Let us work through a set of 19 crystals of three elements. Their volume per atom and density of states near the Fermi level were calculated with VASP at the PBE level and are listed below.

```
crystal                     volume per atom (Å³)  DOS within 0.2 eV of the Fermi level (states/eV per atom)
Ba6LiSc (P-6m2)                             51.1                                                      2.000
SrRuSe3 (cubic perovskite)                  24.7                                                      1.863
CuRh2Mo2 (I4mm)                             14.3                                                      0.802
TiAl2Co (I4/mmm)                            13.9                                                      0.773
MnCoPd2 (Cm)                                14.1                                                      0.765
HfV3Si4 (Pm)                                14.3                                                      0.764
MnTlNi2 (Heusler)                           14.4                                                      0.703
Mn2NiAg (P4/mmm)                            14.5                                                      0.657
NiRuSi3 (I4mm)                              12.7                                                      0.617
Ni3Sn2Bi2 (Cm)                              20.0                                                      0.515
In2AuSn (P-3m1)                             26.7                                                      0.456
MnAl4Pt (I4/mmm)                            16.8                                                      0.396
CoIr3Si4 (Pm)                               13.7                                                      0.384
GaCuO2 (R3m)                                12.6                                                      0.384
Ga2RhRu (P4/mmm)                            13.9                                                      0.376
ScRuP (P-62m)                               15.0                                                      0.330
Hf3Nb2C5 (I4/mmm)                           12.0                                                      0.277
Zn6AgAu (R-3m)                              15.6                                                      0.223
In3As2N (P3m1)                              24.8                                                      0.137
```

- Reading down the volume per atom column, Ba6LiSc has the largest value at 51.1 Å³, and Hf3Nb2C5 has the smallest at 12.0 Å³.
- In this set of crystals, knowing the volume per atom tells us little about the density of states near the Fermi level.
- Look at SrRuSe3 next to In3As2N: a volume per atom of 24.7 Å³ against 24.8 Å³ is hardly a difference, but a density of states near the Fermi level of 1.863 states/eV per atom against 0.137 states/eV per atom clearly is.